We calculated the density of states near the Fermi level and net spin moment per atom of 8 crystals that contain iron with revPBE, using VASP. The table collects the results. The geometries come from an earlier relaxation with PBE, not from the method used for the values. The mean atomic mass is not a calculated result. It follows from the formula.

\begin{tabular}{lrrrr}
\hline
crystal & structure & DOS within 0.2 eV of the Fermi level (states/eV per atom) & net moment per atom (μB) & mean atomic mass (u) \\
\hline
Cr2FeSe2S2 & C2/m & 0.543 & 0.3 & 54.6 \\
FeSi & C2/m & 0.621 & 0.6 & 42.0 \\
Fe2NiPtB2 & Fmm2 & 0.691 & 0.8 & 64.5 \\
FeSi & P6/mmm & 0.692 & 0.6 & 42.0 \\
FeCuTeO & P3m1 & 0.736 & 1.0 & 65.7 \\
FeNi3 & Cu3Au type & 0.758 & 1.2 & 58.0 \\
FeNi & C2/m & 0.931 & 1.6 & 57.3 \\
FeSi & rock salt & 1.460 & 0.7 & 42.0 \\
\hline
\end{tabular}

Crystals with a larger net spin moment per atom mostly have a higher density of states near the Fermi level too. Compare FeCuTeO and FeSi (rock salt). The net spin moment per atom of FeCuTeO is larger, 1.0 μB against 0.7 μB, but its density of states near the Fermi level is lower: 0.736 states/eV per atom against 1.460 states/eV per atom.